Summary of density, Poisson's ratio and Debye temperature for crystals of four elements

This table holds calculated density, Poisson's ratio and Debye temperature for 14 crystals of four elements, obtained with PET-MAD-S 1.6 in UPET.

```json
[
  {"crystal": "Al2GaBAs4", "structure": "P-42m", "density (g/cm³)": 4.4, "Poisson's ratio": 0.2220, "elastic Debye temperature (K)": 419},
  {"crystal": "Al4SbAs2P", "structure": "Pm", "density (g/cm³)": 3.6, "Poisson's ratio": 0.2550, "elastic Debye temperature (K)": 374},
  {"crystal": "AlGaSbP", "structure": "Cm", "density (g/cm³)": 4.2, "Poisson's ratio": 0.2574, "elastic Debye temperature (K)": 337},
  {"crystal": "AlIn4As3N2", "structure": "C2", "density (g/cm³)": 5.8, "Poisson's ratio": 0.2932, "elastic Debye temperature (K)": 317},
  {"crystal": "TiTa2Nb2Ru5", "structure": "P4/mmm", "density (g/cm³)": 11.7, "Poisson's ratio": 0.3709, "elastic Debye temperature (K)": 280},
  {"crystal": "Zn4TeSe2S", "structure": "Pmm2", "density (g/cm³)": 5.2, "Poisson's ratio": 0.2865, "elastic Debye temperature (K)": 277},
  {"crystal": "Sr4Al3InSn4", "structure": "P3m1", "density (g/cm³)": 4.8, "Poisson's ratio": 0.2322, "elastic Debye temperature (K)": 248},
  {"crystal": "Th3Al2GaRh3", "structure": "Amm2", "density (g/cm³)": 10.1, "Poisson's ratio": 0.3411, "elastic Debye temperature (K)": 240},
  {"crystal": "CdSnPb2S4", "structure": "P4/mmm", "density (g/cm³)": 6.5, "Poisson's ratio": 0.2950, "elastic Debye temperature (K)": 239},
  {"crystal": "AlGa2InSb4", "structure": "R3m", "density (g/cm³)": 5.2, "Poisson's ratio": 0.2705, "elastic Debye temperature (K)": 234},
  {"crystal": "Zn2Hg2SeS3", "structure": "Pmm2", "density (g/cm³)": 6.3, "Poisson's ratio": 0.3461, "elastic Debye temperature (K)": 215},
  {"crystal": "GaInBiAs", "structure": "Pmm2", "density (g/cm³)": 6.5, "Poisson's ratio": 0.2784, "elastic Debye temperature (K)": 207},
  {"crystal": "MgZnPbS3", "structure": "P3m1", "density (g/cm³)": 5.5, "Poisson's ratio": 0.4097, "elastic Debye temperature (K)": 202},
  {"crystal": "ZnHg3Te2Se2", "structure": "Pm", "density (g/cm³)": 7.3, "Poisson's ratio": 0.3443, "elastic Debye temperature (K)": 153}
]
```

On the whole, the density rose with the Poisson's ratio, though not in every case. A counterexample was MgZnPbS3 compared with Th3Al2GaRh3. Its Poisson's ratio of 0.4097 exceeded the 0.3411 of Th3Al2GaRh3, but its density of 5.5 g/cm³ was lower than the 10.1 g/cm³ of Th3Al2GaRh3.

Another pair that did not follow the tendency was Al4SbAs2P and Al2GaBAs4. Al4SbAs2P had the higher Poisson's ratio (0.2550 versus 0.2220), but its density was lower, at 3.6 g/cm³ against 4.4 g/cm³. Averaged over the 3 crystals that contain antimony, the density was 4.3 g/cm³, compared with 6.7 g/cm³ for the others.

These results did not establish that all the crystals can be made, and some of them exist only on paper.